Table of band gaps for crystals of space group Pmmm

Calculations with PBE in ABINIT 10.8.3 gave the band gaps shown here for 6 crystals of space group Pmmm. Unlike the other quantities, the mean atomic mass requires no calculation beyond the formula.

```
crystal   mean atomic mass (u)  band gap (eV)
ZrSiO4                      31           1.44
SnSiO4                      35           1.41
SiSn3O8                     43           0.80
Ti4Si3Ge                    44           0.00
Ti2AlSb                     61           0.00
Ta2ZnSn                    136           0.00
```

For the 3 entries that contain oxygen, the mean band gap is 1.22 eV, compared with 0.00 eV for all other entries. Where the mean atomic mass is higher, the band gap is mostly smaller.

As a rule, PBE gives band gaps smaller than those measured.